**Computed band gap, volume per atom and formation energy for a set of crystals that contain yttrium**

For 9 crystals that contain yttrium, the band gap, volume per atom and formation energy were determined by calculation. The method was PBEsol and the code was the unnamed code.

```
crystal	structure	band gap (eV)	volume per atom (Å³)	formation energy (eV/atom)
YAl2Si2	P-3m1	0.000	19.618	-0.41
YHf2B6	R-3m	0.000	10.360	-0.91
Y2InN3	P-3m1	1.243	13.682	-1.18
YSc3InN5	Imm2	0.484	12.080	-1.53
YReSi	P4/nmm	0.000	18.538	-0.53
LaYPt4Sn4	P4mm	0.000	21.856	-0.85
YScTa2O8	Cm	3.695	12.904	-3.19
YScAl2O6	I-42m	3.016	9.647	-3.28
Y3Pd4	R-3	0.000	19.949	-0.90
```

LaYPt4Sn4 shows the largest volume per atom of the set (21.856 Å³). At the other end lies YScAl2O6, with 9.647 Å³. On the whole, the data show a positive tendency, with a larger volume per atom mostly found alongside a higher formation energy. Comparing YAl2Si2 with LaYPt4Sn4 illustrates a departure from the trend. With a formation energy of −0.41 eV/atom against −0.85 eV/atom, YAl2Si2 might be expected to follow the pattern, yet its volume per atom of 19.618 Å³ is smaller than the 21.856 Å³ found for LaYPt4Sn4. For YHf2B6 and Y3Pd4, the formation energy differs only slightly (−0.91 eV/atom versus −0.90 eV/atom), while the volume per atom differs clearly (10.360 Å³ versus 19.949 Å³).